**Overview of the calculated effective hole masses of crystals of space group P3m1**

Listed below are the effective hole masses of 14 crystals of space group P3m1, as calculated with RPBE in SIESTA. The geometries used here had been obtained beforehand by relaxation with PBE. The mean atomic mass listed in the table is obtained from the formula alone, not from the calculations.

| crystal | hole mass (mₑ) | mean atomic mass (u) |
|---|---|---|
| Al2In4As3P3 | 0.157 | 69.2 |
| Cd2HgSeS2 | 0.162 | 94.8 |
| BeCdHgTe3 | 0.163 | 117.5 |
| Al2Ga4As3P3 | 0.222 | 54.2 |
| Mg2Cd2HgSe5 | 0.264 | 86.9 |
| Ga3InN4 | 0.386 | 47.5 |
| Al2GaIn3N6 | 0.410 | 46.0 |
| Si5SnC6 | 0.592 | 27.6 |
| ZnSiN2 | 0.623 | 30.4 |
| Mg2ZnCdS4 | 0.628 | 44.3 |
| Al3Ga2BN6 | 0.676 | 26.3 |
| Al3InN4 | 0.703 | 31.5 |
| Y2Al3BN6 | 0.942 | 29.5 |
| Sc2Al3BN6 | 1.388 | 22.1 |

An inverse relation between mean atomic mass and effective hole mass is seen: the crystals with a higher mean atomic mass mostly show a smaller effective hole mass. Counter to the trend, Al3InN4 shows an effective hole mass of 0.703 mₑ, which is larger than the 0.592 mₑ found for Si5SnC6, even though Al3InN4 has the higher mean atomic mass (31.5 u against 27.6 u). Values of the effective hole mass range from 0.157 mₑ for Al2In4As3P3 to 1.388 mₑ for Sc2Al3BN6.